The table below lists the band gap, lattice parameter c, density and mean nearest-neighbour distance of 7 crystals of space group C2/m that contain oxygen, as calculated with PBE+D3(BJ) in Quantum ESPRESSO 7.5.

\begin{tabular}{lrrrr}
\hline
crystal & band gap (eV) & c (Å) & density (g/cm³) & mean nearest-neighbour distance (Å) \\
\hline
LiO8 & 0.000 & 4.21 & 2.383 & 1.338 \\
BaBiO3 & 0.000 & 6.24 & 7.812 & 2.275 \\
HgBiO2 & 1.134 & 6.59 & 9.460 & 2.219 \\
MgCdH4O4 & 2.420 & 5.89 & 3.770 & 1.224 \\
MgZnH4O4 & 3.044 & 5.52 & 3.261 & 1.206 \\
CaMgH4O4 & 4.138 & 5.88 & 2.360 & 1.228 \\
LiPH2O2 & 5.237 & 6.21 & 1.650 & 1.537 \\
\hline
\end{tabular}

As a rule, those crystals whose density is higher have a band gap that is smaller. An exception is MgCdH4O4 compared with LiO8. Its density is higher: 3.770 g/cm³ versus 2.383 g/cm³. Its band gap is larger: 2.420 eV versus 0.000 eV. A mean band gap of 3.710 eV is found for the 4 entries that contain hydrogen, against 0.378 eV for the rest of the table. Although the density of LiO8 (2.383 g/cm³) is close to that of CaMgH4O4 (2.360 g/cm³), the two differ markedly in band gap, with 0.000 eV and 4.138 eV.